**Films with (110) faces: band gap and ionisation energy**

Below are band gap and ionisation energy of 15 films with (110) faces. All values were calculated with PBE0@PBE in GPAW 26.7.0. Before these runs, each structure was relaxed with PBEsol.

\begin{tabular}{lrrrr}
\hline
crystal & crystal structure & film & band gap (eV) & ionisation energy (eV) \\
\hline
In2SbP(110) & – & 8 Å, Sb at the surface & 1.740 & 4.91 \\
In2PN(110) & – & 8 Å, N at the surface & 0.844 & 5.66 \\
GaAlN2(110) & P4/mmm & 6.2 Å & 2.314 & 5.40 \\
C(110) & diamond & 5.0 Å, H-capped & 3.840 & 4.45 \\
RbBr(110) & CsCl type & 11.5 Å & 5.592 & 6.51 \\
In5Sb2As3(110) & – & 11 Å, Sb at the surface & 1.552 & 5.13 \\
ZrSiO4(110) & I4\_1/amd & 9.4 Å & 7.153 & 9.49 \\
Mg2CdO3(110) & I4/mmm & 8.9 Å & 3.607 & 6.15 \\
SiCO4(110) & C222\_1 & 4.4 Å & 9.081 & 10.37 \\
PtSnS4(110) & Imma & 10.2 Å & 2.036 & 6.84 \\
GaP(110) & zinc blende & 17.3 Å & 2.354 & 6.08 \\
MgO(110) & rock salt & 17.9 Å & 4.472 & 6.37 \\
BAs(110) & zinc blende & 10.1 Å & 1.790 & 5.85 \\
Y2Si2O7(110) & C2/m & 5.4 Å & 6.218 & 7.85 \\
ZnS(110) & zinc blende & 15.1 Å & 4.279 & 7.26 \\
\hline
\end{tabular}

Crystals with a higher ionisation energy mostly have a larger band gap, with some exceptions. BAs(110) and C(110) go against this: BAs(110) has the higher ionisation energy (5.85 eV against 4.45 eV) but the smaller band gap (1.790 eV against 3.840 eV).

The same holds for PtSnS4(110) and Mg2CdO3(110), with 6.84 eV and 6.15 eV for ionisation energy, and 2.036 eV and 3.607 eV for band gap. So PtSnS4(110) combines the higher ionisation energy with the smaller band gap. The 3 crystals that contain silicon have a mean ionisation energy of 9.24 eV, the rest 5.88 eV.